Computed band gaps of crystals of space group R3 that contain oxygen

The following 13 crystals of space group R3 that contain oxygen were calculated with r2SCAN. The program was the unnamed code. The table shows their band gaps. The structures used here come from an earlier relaxation with PBEsol. The mean atomic mass is not a result of the calculations. It follows directly from the formula.

```
crystal	mean atomic mass (u)	band gap (eV)
TiV3O6	30	0.0
Al2RuBiO6	46	0.0
Y2Ti4O9	34	0.0
Mn2FeCuO6	33	0.2
La2TiBiO6	63	1.0
InNi2SbO6	45	1.1
LiMn2FeO6	27	1.6
Zn3TeO6	42	1.9
LuGa4In3O12	50	2.5
ZnCdSi2O6	33	3.7
LuGaO3	59	3.7
Y2Sc4O9	33	4.2
Li7NbO6	17	4.3
```

Knowing the band gap of a crystal in this table does not tell us much about its mean atomic mass. On average, the band gap is 0.3 eV for the 3 crystals that contain titanium, and 2.3 eV for the rest.